Table of band gap, elastic constant C33 and bulk modulus for crystals of space group R3m that contain tellurium

The table lists the band gap, elastic constant C33 and bulk modulus of 6 crystals of space group R3m that contain tellurium, calculated with PBE in CP2K.

```
crystal	band gap (eV)	C33 (GPa)	bulk modulus (GPa)
ScAuTe2	0.0	8	11.3
KLaTeS	1.6	45	30.3
KScTeS	0.8	70	38.6
CdPbTeS	0.3	46	42.1
GaAuTe2	0.0	67	43.9
Zn2TeS	0.2	104	52.6
```

The highest bulk modulus belongs to Zn2TeS at 52.6 GPa, the lowest bulk modulus to ScAuTe2 at 11.3 GPa. Crystals with a higher elastic constant C33 mostly have a higher bulk modulus as well. KScTeS and CdPbTeS are an exception. With 70 GPa against 46 GPa, KScTeS has the higher elastic constant C33, yet its bulk modulus of 38.6 GPa is lower than the 42.1 GPa of CdPbTeS.